For 10 crystals that contain scandium I calculated the band gaps with optB88-vdW, using CP2K, and collected the results below. Before these calculations, the structures had been relaxed with PBE. The mean atomic mass is simply taken from each formula and isn't part of the calculated results.

```
crystal,structure,mean atomic mass (u),band gap (eV)
ScGaO3,Pnma,33,4.1
ScAlInN3,Imm2,38,1.9
YSc2In2N5,R-3m,48,1.4
Sc4AlInN6,Pmmn,34,1.0
YSc4Al2N7,R3m,30,0.2
Y4MgScRu2,R-3m,78,0.0
Y4MgScRh2,R-3m,79,0.0
Y4MgScOs2,R-3m,101,0.0
Y4MgScIr2,R-3m,101,0.0
Li2ScTaS4,P2/m,46,0.0
```

6 of the crystals contain yttrium. Their band gap averages 0.3 eV, while the others come to 1.8 eV. On the whole, mean atomic mass goes down as band gap goes up: where the band gap is larger, the mean atomic mass tends to be lower. Compare ScAlInN3 and YSc4Al2N7: ScAlInN3 has a band gap of 1.9 eV and YSc4Al2N7 one of 0.2 eV, so ScAlInN3 has the larger band gap. Its mean atomic mass is higher, though: 38 u for ScAlInN3, 30 u for YSc4Al2N7.